This table lists the electron affinity and surface energy of 7 films that contain titanium. We calculate all values with LDA in SIESTA.

| crystal | crystal structure | film | electron affinity (eV) | surface energy (J/m²) |
|---|---|---|---|---|
| NaTiAsCl(11-20) | R3m | 7.0 Å | 3.104 | 0.45 |
| Li2TiF6(001) | P4_2/mnm | 13.4 Å | 3.642 | 0.49 |
| TiO2(001) | C2/m | 19.0 Å | 4.517 | 0.85 |
| HfTiO4(100) | I-4m2 | 9.7 Å | 4.267 | 1.12 |
| Sr2TiSnO6(100) | I4/m | 5.5 Å | 2.263 | 1.30 |
| ZrTiO4(001) | I4_1/a | 7.8 Å | 4.356 | 1.44 |
| Ti2C(110) | Fd-3m | 4.3 Å | 3.706 | 2.34 |

Across these crystals, the electron affinity and the surface energy do not relate in any obvious pattern. Li2TiF6(001) and Ti2C(110) match closely in electron affinity (3.642 eV against 3.706 eV) and still differ clearly in surface energy (0.49 J/m² against 2.34 J/m²). The table's largest electron affinity belongs to TiO2(001) (4.517 eV), its smallest to Sr2TiSnO6(100) (2.263 eV).